**Volume per atom and density of states near the Fermi level of crystals of space group Cmmm**

Below are 14 crystals of space group Cmmm. We calculated their volume per atom and density of states near the Fermi level with PBEsol, using VASP 6.6.1. The mean atomic mass is taken from the formula. It is not a result of the calculations.

| crystal | volume per atom (Å³) | DOS within 0.2 eV of the Fermi level (states/eV per atom) | mean atomic mass (u) |
|---|---|---|---|
| NiCuCl4 | 18.8 | 0.597 | 44.0 |
| Al4CuRh | 16.3 | 0.401 | 45.7 |
| Mg4Ni3Ag | 14.6 | 0.467 | 47.6 |
| WGeO4 | 10.3 | 0.285 | 53.4 |
| NbSnS4 | 21.7 | 0.327 | 56.6 |
| InWO4 | 12.1 | 0.216 | 60.4 |
| Mn3Zn4Ag | 13.5 | 0.657 | 66.8 |
| LaGa2Ni | 19.2 | 0.727 | 84.3 |
| HfMnGa2 | 15.4 | 0.615 | 93.2 |
| Cd3SnSe4 | 23.3 | 0.157 | 96.5 |
| Cu5AgPt2 | 13.0 | 0.378 | 102.0 |
| LaGaInPd | 22.5 | 0.679 | 107.5 |
| AgIr3 | 14.6 | 1.555 | 171.1 |
| PtIr7 | 14.2 | 0.984 | 192.6 |

Cd3SnSe4 has the largest volume per atom in the table, with 23.3 Å³. WGeO4 has the smallest volume per atom, with 10.3 Å³. The density of states near the Fermi level does not tell you much about the volume per atom here. We see no clear trend.